Crystals of space group P3m1 that contain phosphorus: elastic constant C44 and maximum zone-centre phonon frequency without LO shift

So far, 17 crystals of space group P3m1 that contain phosphorus have been calculated with PET-MAD-S 1.6 in UPET 0.3.1, and their elastic constant C44 and maximum zone-centre phonon frequency without LO shift are listed in the table. As for the mean atomic mass, it is given by the formula rather than computed.

| crystal | C44 (GPa) | max. phonon at Γ, no LO shift (cm⁻¹) | mean atomic mass (u) |
|---|---|---|---|
| Na3Li3P2 | 9 | 361.15 | 19.0 |
| Al5BP2N4 | 81 | 834.27 | 22.0 |
| Al3PN2 | 71 | 750.43 | 23.3 |
| AlBP2 | 60 | 697.07 | 24.9 |
| Mg2PCl | 11 | 352.03 | 28.8 |
| Mg2PBr | 10 | 333.22 | 39.9 |
| Al2BSbP2 | 44 | 662.26 | 41.4 |
| K2Mg2SbP | 6 | 314.66 | 46.6 |
| Al2GaSbP2 | 35 | 419.74 | 51.2 |
| Al8Sb3As2P3 | 31 | 444.74 | 51.5 |
| Mg2PI | 9 | 317.81 | 51.6 |
| Ga5InP6 | 40 | 389.82 | 54.1 |
| CaZn2SbP | 24 | 250.77 | 64.7 |
| HfTiPC | 85 | 584.58 | 67.3 |
| Al3Ga3Sb5P | 29 | 375.20 | 77.5 |
| Ga4Sb2AsP | 30 | 352.34 | 78.5 |
| In8Sb3As2P3 | 21 | 313.26 | 95.4 |

Where the maximum zone-centre phonon frequency without LO shift is higher, the elastic constant C44 is usually higher too. For Na3Li3P2 and CaZn2SbP, things go the other way: Na3Li3P2 leads in maximum zone-centre phonon frequency without LO shift with 361.15 cm⁻¹ against 250.77 cm⁻¹, but its elastic constant C44 is lower, at 9 GPa compared with 24 GPa. Going down the group in Mg2PCl 11 GPa, Mg2PBr 10 GPa, Mg2PI 9 GPa, the elastic constant C44 decreases every time.

These calculations leave open whether all the crystals can be made, and some are known only on paper.